## Table of band gap, ionisation energy and mean nearest-neighbour distance for films that contain oxygen

Each row holds one of 8 films that contain oxygen. The columns give band gap, ionisation energy and mean nearest-neighbour distance. The values come from calculations with PBE in Quantum ESPRESSO.

```
crystal	crystal structure	film	band gap (eV)	ionisation energy (eV)	mean nearest-neighbour distance (Å)
HfO2(001)	I4_1/amd	5.3 Å	3.8	5.868	2.06
TaNO(001)	C2/m	19.3 Å	1.7	6.038	1.95
Y2O3(0001)	P-3m1	11.8 Å	4.1	6.321	2.28
ZrTiO4(100)	I-4m2	5.9 Å	2.6	6.635	1.91
ZrO2(110)	I4_1/amd	5.7 Å	3.9	6.701	1.97
SnSiO4(010)	–	10 Å, O at the surface	1.2	6.986	1.86
GeO2(001)	Pbcn	4.8 Å	2.9	7.705	1.76
SiGeO4(010)	Pc	21.4 Å	2.8	8.002	1.66
```

- A higher ionisation energy mostly goes with a smaller mean nearest-neighbour distance. This is a tendency, not a strict rule.
- The tendency fails for Y2O3(0001) and HfO2(001). The ionisation energy is 6.321 eV for Y2O3(0001) and 5.868 eV for HfO2(001). The mean nearest-neighbour distance is 2.28 Å for Y2O3(0001) and 2.06 Å for HfO2(001), so that of Y2O3(0001) is larger.
- The mean nearest-neighbour distance is largest for Y2O3(0001) (2.28 Å). It is smallest for SiGeO4(010) (1.66 Å).